# Minimum direct gaps for a set of crystals of space group P-6m2

For 10 crystals of space group P-6m2, I calculated the minimum direct gaps with HSE06@PBE in GPAW 26.7.0. The results are in the table below. For the structures themselves, I relied on an earlier relaxation with r2SCAN. I should add that the mean atomic mass comes from the formula, not from the calculations.

| crystal | mean atomic mass (u) | minimum direct gap (eV) |
|---|---|---|
| Mg5ZnO6 | 24 | 4.6 |
| KSrGeO3F | 38 | 4.5 |
| Ca3ZnO4 | 31 | 3.8 |
| CaZnO2 | 34 | 2.7 |
| KCdGeO3F | 42 | 2.5 |
| Ca2PBr | 48 | 2.2 |
| CsPbHCO3 | 57 | 1.9 |
| La2BeSb2Te | 110 | 1.7 |
| MgCdSe2 | 74 | 1.4 |
| Y2GaInS6 | 55 | 1.3 |

The minimum direct gap is largest for Mg5ZnO6 and smallest for Y2GaInS6, at 4.6 eV and 1.3 eV. Crystals with a larger minimum direct gap tend, on the whole, to have a lower mean atomic mass. This does not hold for La2BeSb2Te and Y2GaInS6. The minimum direct gap of La2BeSb2Te is larger, at 1.7 eV against 1.3 eV, but its mean atomic mass is higher, at 110 u against 55 u.